Films with (100) faces that contain copper and their calculated surface energy and work function

Calculated values of surface energy and work function are given below for 13 films with (100) faces that contain copper. All were obtained with r2SCAN using GPAW 26.7.0.

```
crystal          crystal structure    film  surface energy (J/m²)  work function (eV)
Cu2GeSe3(100)                 Imm2   7.9 Å                    0.3               5.109
Al2CuAsSe2(100)              I-4m2   9.9 Å                    0.7               4.576
Cu2As(100)                  P4/nmm   3.8 Å                    0.8               5.043
Mg2Cu2SnSb(100)             Pmn2_1   8.7 Å                    0.9               4.320
Cu3Sn(100)                    Pmmn   6.4 Å                    1.0               4.658
Al2Cu(100)                  I4/mcm  12.0 Å                    1.5               4.481
LuCoCuP2(100)                I-4m2   5.6 Å                    1.6               4.341
Al6CuRu2(100)                 C2/m  12.5 Å                    1.7               3.973
ZrCuSiAs(100)               P4/nmm   7.3 Å                    1.7               4.587
Al4CuRu(100)                  I422  11.9 Å                    1.7               4.258
AlCu8(100)                  I4/mmm   7.6 Å                    1.7               4.486
CeCu2Si2(100)               I4/mmm   8.1 Å                    1.8               3.915
Ti2Cu(100)                  I4/mmm   4.3 Å                    2.3               3.695
```

Of all entries, the surface energy is highest for Ti2Cu(100) (2.3 J/m²) and lowest for Cu2GeSe3(100) (0.3 J/m²). Where the surface energy is higher, the work function is, as a rule, smaller. Against this trend, the work function of ZrCuSiAs(100) (4.587 eV) is larger than that of Mg2Cu2SnSb(100) (4.320 eV), even though the surface energy of ZrCuSiAs(100) (1.7 J/m²) is higher than that of Mg2Cu2SnSb(100) (0.9 J/m²).